Computed values for crystals that contain hafnium: effective electron mass, effective hole mass and band gap

The table below gives the effective electron mass, effective hole mass and band gap of 12 crystals that contain hafnium, calculated with PBEsol in VASP.

| crystal | structure | electron mass (mₑ) | hole mass (mₑ) | band gap (eV) |
|---|---|---|---|---|
| Zr3HfO8 | Cm | 2.422 | 3.550 | 4.4 |
| HfSiGe4N8 | R3m | 0.266 | 0.781 | 1.9 |
| ZrHfSN2 | Cm | 0.577 | 0.465 | 0.9 |
| La4HfTi3O14 | R-3m | 1.038 | 0.664 | 3.0 |
| HfSn5N8 | I-4 | 0.101 | 0.362 | 0.4 |
| Hf3SnO8 | P3m1 | 1.201 | 1.701 | 3.9 |
| HfZnCu2Se4 | I-4 | 0.522 | 0.647 | 1.0 |
| Sr4ZrHfSn2O12 | I4/m | 0.455 | 1.116 | 3.4 |
| Hf3Sn3N8 | R-3m | 0.501 | 0.899 | 1.9 |
| Hf3SnO8 | Amm2 | 0.519 | 1.450 | 3.0 |
| Zr2Hf2TeSe3S4 | P1 | 1.131 | 1.721 | 1.3 |
| Hf2CO6 | C2 | 1.614 | 2.829 | 4.0 |

The largest effective electron mass in the table belongs to Zr3HfO8, at 2.422 mₑ, and the smallest to HfSn5N8, at 0.101 mₑ. Where the effective hole mass is larger, the effective electron mass is generally larger too. Sr4ZrHfSn2O12 is an exception: its effective hole mass is larger than that of ZrHfSN2 (1.116 mₑ against 0.465 mₑ), yet its effective electron mass is smaller (0.455 mₑ against 0.577 mₑ). The 4 crystals that contain nitrogen have a mean effective electron mass of 0.361 mₑ, against 1.113 mₑ for the rest.